All entries in the table come from LDA calculations in FLEUR MaX-R8.1 and give the minimum direct gap and effective electron mass of 11 single layers. The structures had been relaxed with r2SCAN+D3(BJ) before these calculations.

| crystal | minimum direct gap (eV) | electron mass (mₑ) |
|---|---|---|
| WS2 | 1.827 | 0.294 |
| SnO2 | 3.344 | 0.346 |
| Bi2Se3 | 1.213 | 0.101 |
| ZrNCl | 2.075 | 0.585 |
| Sb2Te3 | 0.903 | 0.089 |
| In2TeSe | 1.018 | 0.161 |
| BiTeI | 1.847 | 0.175 |
| MoS2 | 1.703 | 0.432 |
| CdCl2 | 3.739 | 0.444 |
| MoSe2 | 1.477 | 0.518 |
| SiSeS | 1.347 | 0.244 |

Across the table, a larger minimum direct gap and a larger effective electron mass generally occur together. Compared with MoSe2, SnO2 has a larger minimum direct gap (3.344 eV versus 1.477 eV) and yet a smaller effective electron mass (0.346 mₑ versus 0.518 mₑ).

Averaged over the 3 crystals that contain tellurium, the effective electron mass is 0.142 mₑ, against 0.370 mₑ for the rest. The largest effective electron mass in the table belongs to ZrNCl (0.585 mₑ), the smallest effective electron mass to Sb2Te3 (0.089 mₑ).